Films with (010) faces: density of states near the Fermi level and work function

The density of states near the Fermi level and work function given here for 14 films with (010) faces are computed values. They come from PW91 calculations carried out with SIESTA 5.4.2. The crystal structures were relaxed beforehand with PBE.

| crystal | crystal structure | film | DOS within 0.2 eV of the Fermi level (states/eV per atom) | work function (eV) |
|---|---|---|---|---|
| Hf5NbC6(010) | C2/m | 14.7 Å | 0.3 | 2.97 |
| WSiGe(010) | Cmcm | 16.1 Å | 0.5 | 4.29 |
| BeAl2Ni3(010) | Cmmm | 18.0 Å | 0.5 | 4.50 |
| Zr2SiGe(010) | P2_1/m | 7.7 Å | 0.5 | 3.32 |
| TiAl6W(010) | C2/m | 9.5 Å | 0.5 | 4.08 |
| Ni2SiGe(010) | P2_1/m | 5.1 Å | 0.5 | 4.33 |
| PdBi2(010) | C2/m | 4.3 Å | 0.6 | 3.89 |
| TiNb3O8(010) | Cmmm | 10.4 Å | 0.6 | 4.05 |
| HfNbN2(010) | C2/m | 7.7 Å | 0.6 | 3.53 |
| BaAu2PbO4(010) | C2/m | 5.7 Å | 0.6 | 4.39 |
| RhIrO4(010) | Cmmm | 12.9 Å | 0.7 | 6.33 |
| Al3Co2Ag2(010) | Cm | 5.7 Å | 1.0 | 3.87 |
| TiNiSi(010) | Pnma | 7.3 Å | 1.0 | 4.17 |
| VNiPt(010) | Imm2 | 5.5 Å | 1.7 | 4.24 |

Work function and density of states near the Fermi level show no clear relation in this table.